## Density, band gap and volume per atom for crystals with the cubic perovskite structure

Calculations with LAK in VASP provided the density, band gap and volume per atom for the 9 crystals with the cubic perovskite structure in the following table. The column of mean atomic mass derives from the chemical formula rather than from the calculations.

| crystal | density (g/cm³) | band gap (eV) | mean atomic mass (u) | volume per atom (Å³) |
|---|---|---|---|---|
| CsCdCl3 | 3.9 | 2.85 | 70.3 | 29.7 |
| NaCdCl3 | 2.8 | 2.99 | 48.4 | 28.5 |
| LiCdCl3 | 2.6 | 3.00 | 45.1 | 28.3 |
| KTaS3 | 4.5 | 0.00 | 63.2 | 23.2 |
| CsPbF3 | 5.9 | 3.22 | 79.4 | 22.5 |
| BaTaO3 | 8.6 | 0.00 | 73.3 | 14.2 |
| BaWO3 | 9.0 | 0.00 | 73.8 | 13.6 |
| LaAlO3 | 6.4 | 4.11 | 42.8 | 11.1 |
| AlGaO3 | 4.9 | 0.00 | 28.9 | 9.7 |

Crystals with a higher density mostly have a smaller volume per atom. Compared with AlGaO3, BaTaO3 has the higher density (8.6 g/cm³ against 4.9 g/cm³), but its volume per atom, 14.2 Å³, is larger than the 9.7 Å³ of AlGaO3. Why is BaTaO3 denser than AlGaO3 despite more room per atom? Its atoms weigh 73.3 u on average, against 28.9 u for AlGaO3, and that accounts for the difference. Taking only the 4 crystals that contain oxygen, the mean volume per atom comes to 12.1 Å³. The remaining crystals give 26.4 Å³. Of all entries, CsCdCl3 has the largest volume per atom (29.7 Å³) and AlGaO3 the smallest (9.7 Å³).